Calculated formation energy and mean nearest-neighbour distance for crystals that contain hafnium

The table lists the formation energy and mean nearest-neighbour distance of 12 crystals that contain hafnium, calculated with r2SCAN in VASP.

| crystal | structure | formation energy (eV/atom) | mean nearest-neighbour distance (Å) |
|---|---|---|---|
| CaHfAl2O6 | R32 | -3.41 | 1.93 |
| La2MgHfO6 | R-3 | -3.71 | 2.12 |
| HfTaN | Pmn2_1 | -1.23 | 2.18 |
| HfNb5C3N3 | Cm | -1.07 | 2.19 |
| ZrHfTiRuN4 | P2/m | -1.35 | 2.19 |
| BaZrHfPbO6 | I-4 | -3.25 | 2.21 |
| Zr2HfVN4 | Pmm2 | -1.81 | 2.22 |
| HfMoN2 | P3m1 | -1.00 | 2.22 |
| HfNiIrSi2 | Cccm | -0.83 | 2.40 |
| Hf3SnSe8 | P2 | -1.12 | 2.62 |
| Zr2HfPb3Se9 | P3m1 | -1.04 | 2.66 |
| HfSiGe | F222 | -0.44 | 2.67 |

In most cases, a crystal with a larger mean nearest-neighbour distance also has a higher formation energy. One exception is BaZrHfPbO6. It has a larger mean nearest-neighbour distance than HfTaN, 2.21 Å against 2.18 Å, but a lower formation energy, -3.25 eV/atom against -1.23 eV/atom. A further exception: Zr2HfVN4 has a larger mean nearest-neighbour distance than HfNb5C3N3 (2.22 Å against 2.19 Å), while the formation energy of Zr2HfVN4 (-1.81 eV/atom) is lower than that of HfNb5C3N3 (-1.07 eV/atom). A mean formation energy of -3.46 eV/atom holds for the 3 crystals that contain oxygen, and one of -1.10 eV/atom for the others.